### Fermi velocity, maximum atomic spin moment and degree of spin polarisation near the Fermi level across a set of crystals that contain platinum

The following table summarises calculated Fermi velocity, maximum atomic spin moment and degree of spin polarisation near the Fermi level for 6 crystals that contain platinum, obtained with revPBE in FLEUR. The crystal structures were not relaxed with the method used for the properties but, in a preceding step, with PBE.

```
crystal     structure  mean Fermi velocity (×10⁵ m/s)  max. spin moment of an atom (μB)  degree of spin polarisation (%)
DyPtBi   half-Heusler                           0.287                              4.77                             96.6
ErPtBi   half-Heusler                           0.399                              2.54                             94.1
NiPt2        fluorite                           2.195                              0.91                             41.9
NiPdPt2          Pmmm                           2.714                              0.87                             39.4
CoNiPt2          Cmmm                           3.008                              2.00                             64.5
Mn2PdPt        P4/mmm                           6.091                              3.93                             36.1
```

Sorting the crystals by degree of spin polarisation near the Fermi level reveals a general tendency for the Fermi velocity to be lower where the degree of spin polarisation near the Fermi level is higher. A counterexample is provided by CoNiPt2, whose degree of spin polarisation near the Fermi level of 64.5 % is higher than the 41.9 % of NiPt2, while its Fermi velocity of 3.008 ×10⁵ m/s is higher than that of NiPt2, which is 2.195 ×10⁵ m/s. The 3 crystals that contain nickel have a mean degree of spin polarisation near the Fermi level of 48.6 %, while the mean for the remaining crystals is 75.6 %. The degree of spin polarisation near the Fermi level ranges from 36.1 % for Mn2PdPt to 96.6 % for DyPtBi.